Calculated density and volume per atom of crystals of space group Pmn2_1 that contain silicon

We calculated the density and volume per atom of 18 crystals of space group Pmn2_1 that contain silicon with PET-MAD-S 1.6, using UPET 0.3.1. The results are given in the table. Unlike the other columns, the mean atomic mass comes from the formula, not from the calculations.

| crystal | density (g/cm³) | mean atomic mass (u) | volume per atom (Å³) |
|---|---|---|---|
| ScVSi2 | 4.14 | 38 | 15.2 |
| TiNiSi2 | 5.29 | 41 | 12.8 |
| ScNbSi2 | 4.92 | 49 | 16.4 |
| ZrTiSi2 | 4.98 | 49 | 16.3 |
| HgSiB2C | 6.37 | 52 | 13.7 |
| HfTi3Si4 | 5.87 | 54 | 15.4 |
| K3AuSi3Ge | 3.33 | 59 | 29.4 |
| SiGe3 | 4.62 | 61 | 22.1 |
| NiPdSiGe | 7.83 | 66 | 14.1 |
| HfTiSi2 | 7.39 | 71 | 15.9 |
| TiIrSi2 | 8.73 | 74 | 14.1 |
| Pd2SiGe | 8.41 | 78 | 15.5 |
| ZrHfSi2 | 7.82 | 81 | 17.3 |
| ZrIrSi2 | 9.17 | 85 | 15.4 |
| Ag2SiSn | 7.56 | 91 | 19.9 |
| HfIrSi2 | 11.74 | 107 | 15.1 |
| PtIrSi2 | 12.59 | 111 | 14.6 |
| Pt2SiGe | 12.90 | 123 | 15.8 |

Pt2SiGe has the highest density, at 12.90 g/cm³, and K3AuSi3Ge the lowest, at 3.33 g/cm³. The mean atomic mass and the density tend to rise together. K3AuSi3Ge and TiNiSi2 go against this tendency. The mean atomic mass of K3AuSi3Ge is higher (59 u against 41 u), yet its density is lower (3.33 g/cm³ against 5.29 g/cm³). Density is the mean atomic mass divided by the volume per atom. For K3AuSi3Ge, the volume per atom of 29.4 Å³ is above the 12.8 Å³ of TiNiSi2. This more than offsets its heavier atoms, so K3AuSi3Ge is the less dense crystal. Ag2SiSn and TiIrSi2 are also an exception. Ag2SiSn has the higher mean atomic mass (91 u against 74 u), yet its density is lower (7.56 g/cm³ against 8.73 g/cm³). Although Ag2SiSn has the heavier atoms, its density is lower than that of TiIrSi2. This follows from its larger volume per atom, 19.9 Å³ against 14.1 Å³. Crystals that contain iridium (4 of them) have a mean density of 10.56 g/cm³, compared with 6.53 g/cm³ for the others. The series TiIrSi2 8.73 g/cm³, ZrIrSi2 9.17 g/cm³, HfIrSi2 11.74 g/cm³ shows a density that rises with each step down the group.